Calculation of density of states near the Fermi level and work function for films that contain nitrogen

Listed below are the density of states near the Fermi level and work function of 8 films that contain nitrogen. All values were calculated at the LDA level, with SIESTA 5.4.2 used throughout. The crystal structures had been relaxed beforehand with PBEsol.

| crystal | crystal structure | film | DOS within 0.2 eV of the Fermi level (states/eV per atom) | work function (eV) |
|---|---|---|---|---|
| Ta3CN2(010) | Amm2 | 13.7 Å | 0.38 | 4.5 |
| AlBPN(010) | Cm | 4.6 Å | 0.30 | 4.4 |
| MoN(11-20) | P6_3/mmc | 7.1 Å | 0.60 | 4.3 |
| Ti2CN(11-20) | R-3m | 6.0 Å | 0.56 | 3.8 |
| Ti2CrN3(10-10) | P-3m1 | 5.1 Å | 0.48 | 3.6 |
| ZrMoN2(11-20) | P-6m2 | 5.9 Å | 0.67 | 3.5 |
| Hf2CN(10-10) | P-3m1 | 5.5 Å | 0.77 | 3.1 |
| HfTiN(100) | Pmn2_1 | 6.2 Å | 0.95 | 2.9 |

- Crystals with a higher density of states near the Fermi level tend to have a smaller work function.
- Not every pair fits. For MoN(11-20) the density of states near the Fermi level is 0.60 states/eV per atom and the work function is 4.3 eV. For Ti2CrN3(10-10) they are 0.48 states/eV per atom and 3.6 eV. The work function of MoN(11-20) is larger, although its density of states near the Fermi level is higher.
- The extremes of the density of states near the Fermi level are given by HfTiN(100) with 0.95 states/eV per atom at the upper end and by AlBPN(010) with 0.30 states/eV per atom at the lower end.